Table 1 gives calculated values of effective electron mass and band gap for 6 crystals that contain sulfur. The calculations used vdW-DF-cx and were run in SIESTA 5.4.2. The atomic positions and cell shapes had been optimised with r2SCAN in advance. The mean atomic mass requires no calculation beyond the formula of each crystal.

```
crystal     structure  mean atomic mass (u)  electron mass (mₑ)  band gap (eV)
Ge7Te3Se3S         Cm                 82.87                 0.2            0.4
CsInMoS4        F-43m                 67.42                 0.9            1.0
CsCuMoS4        F-43m                 60.09                 1.1            1.6
CsAgMoS4        F-43m                 66.42                 1.4            1.8
Sc2PbB2S7         R32                 45.26                 2.4            2.1
CsLiMoS4        F-43m                 52.01                 3.1            1.5
```

Across the table, the effective electron mass is largest for CsLiMoS4 and smallest for Ge7Te3Se3S. The two values are 3.1 mₑ and 0.2 mₑ. The data show a tendency for the effective electron mass and the mean atomic mass to move in opposite directions. A crystal with a larger effective electron mass mostly has a lower mean atomic mass. A counterexample is found in CsAgMoS4 and CsCuMoS4. With 1.4 mₑ against 1.1 mₑ, CsAgMoS4 has the larger effective electron mass. With 66.42 u against 60.09 u, its mean atomic mass is still higher than that of CsCuMoS4.